Calculations with PBE in GPAW 26.7.0 supply the ionisation energy, mean nearest-neighbour distance and electron affinity of 11 films that contain antimony, and these values make up the table below.

\begin{tabular}{lrrrrr}
\hline
crystal & crystal structure & film & ionisation energy (eV) & mean nearest-neighbour distance (Å) & electron affinity (eV) \\
\hline
BSb(110) & zinc blende & 3.7 Å & 4.84 & 2.19 & 4.1 \\
Ga5Sb2As3(100) & C2 & 18.8 Å & 4.35 & 2.55 & 3.7 \\
GaBSb2(11-20) & R3m & 6.1 Å & 4.04 & 2.26 & 4.0 \\
Al6SbAs4P(010) & Cm & 6.1 Å & 5.11 & 2.45 & 5.0 \\
AlGa2SbAs2(11-20) & P3m1 & 6.3 Å & 5.00 & 2.52 & 4.7 \\
GaInSbAs(010) & Pmm2 & 11.0 Å & 4.44 & 2.64 & 4.2 \\
Al3SbAsP(11-20) & P3m1 & 6.2 Å & 5.12 & 2.45 & 5.0 \\
Bi3Sb(010) & Cm & 9.1 Å & 4.27 & 3.02 & 4.2 \\
In2SbP(11-20) & P3m1 & 8.9 Å & 4.95 & 2.62 & 3.9 \\
AlInSbAs(11-20) & R3m & 6.6 Å & 4.95 & 2.57 & 4.6 \\
AlGa2Sb2As(100) & Imm2 & 4.3 Å & 4.93 & 2.55 & 4.1 \\
\hline
\end{tabular}

The mean nearest-neighbour distance ranges from 2.19 Å for BSb(110) to 3.02 Å for Bi3Sb(010). No consistent connection between the mean nearest-neighbour distance and the ionisation energy can be discerned in these data.